Densities of states near the Fermi level calculated for crystals of two elements

GPAW calculations at the LDA level were carried out for 10 crystals of two elements, and the resulting densities of states near the Fermi level are tabulated below. Structural relaxation was carried out in advance with PBE. The column of mean atomic masses is taken from the formulas and does not stem from the calculations.

\begin{tabular}{lrrr}
\hline
crystal & structure & mean atomic mass (u) & DOS within 0.2 eV of the Fermi level (states/eV per atom) \\
\hline
Pt2Si & P6\_3/mmc & 139.41 & 0.40 \\
ScP & rock salt & 37.97 & 0.13 \\
AlCo & Pmm2 & 42.96 & 0.97 \\
Ni2Si & P6\_3/mmc & 48.49 & 0.58 \\
In2Au3 & P-3m1 & 164.11 & 0.30 \\
FeGe & NiAs type & 64.24 & 0.75 \\
Al3Ag & C2/m & 47.20 & 0.35 \\
InAg2 & P6\_3/mmc & 110.19 & 0.27 \\
Si7Ge & R3 & 33.65 & 0.11 \\
Mn3Sn & P6\_3/mmc & 70.88 & 1.18 \\
\hline
\end{tabular}

Of all entries, the density of states near the Fermi level is highest for Mn3Sn (1.18 states/eV per atom) and lowest for Si7Ge (0.11 states/eV per atom). For these crystals, the mean atomic mass cannot be judged from the density of states near the Fermi level, as no clear trend is seen.